## Table of maximum atomic spin moment, formation energy and band gap on the k-point mesh for crystals of four elements

We calculated the maximum atomic spin moment, formation energy and band gap on the k-point mesh of 14 crystals of four elements with PBE+U, using VASP 6.6.1, and collected the results in the table below. Gaps under 0.1 eV are given as zero.

```
crystal,structure,max. spin moment of an atom (μB),formation energy (eV/atom),gap on the k-point mesh (eV)
EuMgAl3Co,Pmma,6.72,-0.29,0.00
Li2Nb2MnO7,I4/mmm,4.69,-2.62,1.44
RbFeNiF6,C2/c,4.42,-2.69,3.23
RbFe2P6O18,P-1,4.39,-2.53,1.32
RbFeSe2O8,P321,4.34,-1.43,2.20
K3FeCo2F9,P6_3/mmc,3.80,-2.70,2.45
FeNi2P2O8,P2_1/c,3.76,-2.18,3.44
Sr3MnIrO7,I4mm,3.45,-2.41,0.00
CaCo2B2O7,R3c,3.04,-2.27,0.32
Sr2ZrMnO6,Fm-3m,3.01,-3.12,2.01
Li2Cr3NiO8,R-3m,2.24,-2.03,0.62
NaLiV4O8,P-1,1.88,-2.45,1.01
La2NiGeO6,R-3,1.78,-2.88,3.75
MgV2Pb3O9,Cm,0.00,-2.16,2.36
```

For the maximum atomic spin moment, the range runs from 0.00 μB for MgV2Pb3O9 up to 6.72 μB for EuMgAl3Co. The band gap on the k-point mesh does not follow the maximum atomic spin moment in any obvious way here.

For CaCo2B2O7 the maximum atomic spin moment is 3.04 μB and for Sr2ZrMnO6 it is 3.01 μB, which is nearly the same. The band gaps on the k-point mesh differ clearly, though, at 0.32 eV and 2.01 eV. The mean maximum atomic spin moment is 2.96 μB for the group of 11 crystals that contain oxygen, against 4.98 μB outside that group.